# Table of minimum direct gap and density for crystals that contain carbon

Here are 13 crystals that contain carbon with their minimum direct gap and density. The values were calculated with r2SCAN, using VASP 6.6.1. The mean atomic mass column did not need any calculation, since it comes straight from the chemical formula.

| crystal | minimum direct gap (eV) | density (g/cm³) | mean atomic mass (u) |
|---|---|---|---|
| CO2 (C222_1) | 7.8 | 3.09 | 14.67 |
| NbInCS (R3m) | 0.9 | 5.72 | 62.95 |
| Na2H3CO4F (P2_1/m) | 6.0 | 2.26 | 13.09 |
| ZrC (zinc blende) | 0.7 | 5.20 | 51.62 |
| Ti2Si3C5 (P3m1) | 1.5 | 3.49 | 24.00 |
| SiCO4 (P-6m2) | 6.2 | 2.17 | 17.35 |
| Tl2CO3 (C2/m) | 3.0 | 7.50 | 78.13 |
| Cs2PdC2 (P-3m1) | 1.9 | 4.45 | 79.25 |
| Si5PbC6 (P3m1) | 1.1 | 5.05 | 34.97 |
| GeSn6C5 (P31m) | 0.4 | 6.57 | 70.41 |
| SiC3 (P-4m2) | 2.2 | 3.33 | 16.03 |
| ZnCN2 (R-3m) | 3.8 | 4.12 | 26.35 |
| CdCO3 (R-3c) | 4.3 | 4.94 | 34.48 |

The minimum direct gap ranges from 0.4 eV for GeSn6C5 up to 7.8 eV for CO2. On the whole, the density goes down as the minimum direct gap goes up: where the minimum direct gap is larger, the density is mostly lower. An example that does not fit is Tl2CO3, whose minimum direct gap of 3.0 eV is larger than the 1.1 eV of Si5PbC6, while its density, at 7.50 g/cm³, is higher than the 5.05 g/cm³ of Si5PbC6. Likewise, CdCO3 has a larger minimum direct gap than Ti2Si3C5 (4.3 eV and 1.5 eV), but the density of CdCO3 is higher than that of Ti2Si3C5, with 4.94 g/cm³ against 3.49 g/cm³.